**Films with (11-20) faces that contain sulfur: electron affinity, minimum direct gap and ionisation energy**

The table below gives the calculated electron affinity, minimum direct gap and ionisation energy of 16 films with (11-20) faces that contain sulfur, obtained with HSE06@PBE in GPAW 26.7.0. All structures were relaxed with PBEsol before these calculations.

| crystal | crystal structure | film | electron affinity (eV) | minimum direct gap (eV) | ionisation energy (eV) |
|---|---|---|---|---|---|
| BaPbS2(11-20) | R-3m | 6.5 Å | 2.7 | 1.243 | 3.99 |
| Zn5Si5C5S3O2(11-20) | – | 8 Å, O at the surface | 3.7 | 1.398 | 5.08 |
| Pb2TeS(11-20) | P3m1 | 4.3 Å | 3.4 | 1.761 | 5.08 |
| Rb2K3Bi5S10(11-20) | – | 10 Å, Rb at the surface | 2.7 | 1.865 | 4.57 |
| ZnCd2Te2S(11-20) | P3m1 | 6.5 Å | 3.5 | 2.370 | 5.88 |
| LiYS2(11-20) | R-3m | 5.8 Å | 2.6 | 2.438 | 5.07 |
| Mg3HgTe3S(11-20) | P3m1 | 4.5 Å | 3.0 | 3.151 | 6.12 |
| Zn3HgS4(11-20) | P3m1 | 5.8 Å | 3.6 | 3.183 | 6.77 |
| ZnGaPS(11-20) | R3m | 7.6 Å | 3.4 | 3.208 | 6.28 |
| ZnHgS2(11-20) | P3m1 | 3.9 Å | 3.6 | 3.241 | 6.80 |
| Li2In2S3O(11-20) | – | 8 Å, O at the surface | 3.1 | 3.417 | 6.50 |
| MgZn3Se2S2(11-20) | P3m1 | 7.8 Å | 3.2 | 3.454 | 6.66 |
| MgCd2S3(11-20) | P3m1 | 4.1 Å | 3.4 | 3.488 | 6.89 |
| LiInS2(11-20) | R3m | 7.5 Å | 3.6 | 3.581 | 7.08 |
| NaYSO(11-20) | P3m1 | 6.4 Å | 1.8 | 3.848 | 5.56 |
| MgZnS2(11-20) | R3m | 7.8 Å | 3.1 | 3.993 | 7.04 |

The minimum direct gap ranges from 1.243 eV for BaPbS2(11-20) to 3.993 eV for MgZnS2(11-20). The ionisation energy generally follows the minimum direct gap: where one is larger, the other is usually higher. The tendency does not hold for NaYSO(11-20) against Zn3HgS4(11-20): the minimum direct gap is larger for NaYSO(11-20) (3.848 eV against 3.183 eV), whereas its ionisation energy is lower (5.56 eV against 6.77 eV). The mean minimum direct gap is 3.522 eV for the 4 crystals that contain magnesium and 2.629 eV for the others.